# Effective electron masses for a set of crystals that contain aluminium

Using LDA in CP2K, we obtain the effective electron masses of 11 crystals that contain aluminium. The table below lists the results. For the structures, we rely on a prior relaxation with r2SCAN. The formula fixes the mean atomic mass, so this column does not depend on the calculations.

```
crystal            mean atomic mass (u)  electron mass (mₑ)
Y3Al3Ga2N8 (Pm)                      37               0.253
ScZnAlO4 (Imma)                      29               0.360
Al6AsN5 (P31m)                       26               0.282
Al3Ga2P5 (R3m)                       38               0.342
Al4SbAs3 (Pmm2)                      57               0.188
ScAl2GaO6 (Pmma)                     26               0.457
Sc2AlIn3N6 (C2/m)                    45               0.217
Al4Ga3InN8 (Cm)                      34               0.240
Mg3Al2N4 (C2/c)                      20               0.280
Al2Ga3N5 (I-4m2)                     33               0.237
Al6Sb5P (Pmm2)                       67               0.191
```

The effective electron mass ranges from 0.188 mₑ for Al4SbAs3 to 0.457 mₑ for ScAl2GaO6. The table shows a general tendency for the effective electron mass to decrease as the mean atomic mass increases, although not in every case. Compared with Mg3Al2N4, ScZnAlO4 has a higher mean atomic mass, 29 u against 20 u, but an effective electron mass that is larger, 0.360 mₑ against 0.280 mₑ. The mean effective electron mass is 0.345 mₑ among the 3 crystals that contain scandium and 0.252 mₑ among the others.